The table lists the volume per atom, density and lattice parameter c of 6 crystals of space group P31m, which we calculate with SevenNet-0+D3(BJ) in SevenNet 0.13.0. The mean atomic mass does not come from the calculations but follows from the formula.

<table>
<tr><th>crystal</th><th>volume per atom (Å³)</th><th>mean atomic mass (u)</th><th>density (g/cm³)</th><th>c (Å)</th></tr>
<tr><td>Al2Ga3InN6</td><td>11.69</td><td>38</td><td>5.5</td><td>5.19</td></tr>
<tr><td>AlGa3In2N6</td><td>12.62</td><td>46</td><td>6.0</td><td>5.33</td></tr>
<tr><td>ZnCd5O6</td><td>15.79</td><td>60</td><td>6.3</td><td>5.71</td></tr>
<tr><td>SiGe2Pb3C6</td><td>14.77</td><td>72</td><td>8.1</td><td>5.78</td></tr>
<tr><td>Al6Sb3AsP2</td><td>24.58</td><td>55</td><td>3.7</td><td>6.85</td></tr>
<tr><td>Al6Sb3As2P</td><td>25.16</td><td>59</td><td>3.9</td><td>6.88</td></tr>
</table>

At 25.16 Å³, the volume per atom of Al6Sb3As2P exceeds that of every other crystal here, and at 11.69 Å³, the volume per atom of Al2Ga3InN6 falls below all the rest. A larger lattice parameter c tends to go with a larger volume per atom in this set. An exception is SiGe2Pb3C6, whose lattice parameter c of 5.78 Å is larger than that of ZnCd5O6 (5.71 Å), while its volume per atom, 14.77 Å³, is smaller than that of ZnCd5O6, 15.79 Å³.